**Results for crystals that contain lutetium, band gaps**

Calculated band gaps are given for 14 crystals that contain lutetium. The calculations were done with r2SCAN in VASP. For the structures, an earlier relaxation with PBE was used. The mean atomic mass is fixed by the formula. It is not obtained from the calculations.

| crystal | structure | mean atomic mass (u) | band gap (eV) |
|---|---|---|---|
| LuAu | CsCl type | 185.97 | 0.0 |
| LaLuSe3 | P2_1/m | 110.16 | 1.8 |
| LuInCu2 | Heusler | 104.22 | 0.0 |
| Lu4ZrSe4O4 | C2/m | 90.08 | 0.9 |
| LuNi4Sn | F-43m | 88.08 | 0.0 |
| LuNi5 | P6/mmm | 78.07 | 0.0 |
| Rb2LaLuS4 | C2/m | 76.63 | 2.8 |
| LuTi5 | P6/mmm | 69.05 | 0.0 |
| La3LuCl4O4 | I4mm | 66.46 | 4.7 |
| Lu2GaInO6 | P-3m1 | 63.05 | 2.0 |
| LuYO3 | cubic perovskite | 62.37 | 2.3 |
| LuF3 | P-3m1 | 57.99 | 7.9 |
| LuScGe2O7 | C2 | 43.38 | 4.6 |
| LuSc3O6 | R3 | 40.58 | 4.9 |

When the crystals are compared, a higher mean atomic mass is usually matched by a smaller band gap. One exception is LaLuSe3 compared with LuNi5: LaLuSe3 has the higher mean atomic mass of the two (110.16 u against 78.07 u), yet its band gap is larger (1.8 eV against 0.0 eV). The tendency is likewise broken by Lu4ZrSe4O4 and LuTi5. For Lu4ZrSe4O4, a mean atomic mass of 90.08 u is obtained. For LuTi5, 69.05 u is obtained. So Lu4ZrSe4O4 has the higher mean atomic mass. Its band gap of 0.9 eV is still larger than that of LuTi5 (0.0 eV).